The 7 crystals of three elements in the table below are compared by their elastic constant C44 and elastic constant C12. Every entry is a calculated value, obtained with PBE+D3 as implemented in VASP.

| crystal | C44 (GPa) | C12 (GPa) |
|---|---|---|
| LaHS (P4/nmm) | 47.0 | 63.22 |
| CsCuCl3 (cubic perovskite) | 24.8 | 29.71 |
| Cd2TeS (P-4m2) | 16.2 | 29.67 |
| Al3SbAs2 (I-4m2) | 45.7 | 25.09 |
| CsHgCl3 (cubic perovskite) | 12.4 | 23.96 |
| CsCaCl3 (cubic perovskite) | 13.5 | 13.28 |
| CsPbCl3 (cubic perovskite) | 7.3 | 10.42 |

The elastic constant C12 ranges from 10.42 GPa for CsPbCl3 to 63.22 GPa for LaHS. Read row by row, the table suggests that the elastic constant C44 mostly follows the elastic constant C12 upward. One departure from the rule concerns CsCuCl3 and Al3SbAs2. Although CsCuCl3 has the higher elastic constant C12 (29.71 GPa, compared with 25.09 GPa), its elastic constant C44 of 24.8 GPa is lower than the 45.7 GPa of Al3SbAs2. For the 4 members of the table that contain chlorine, the mean elastic constant C12 comes to 19.34 GPa. The other crystals reach a mean of 39.33 GPa.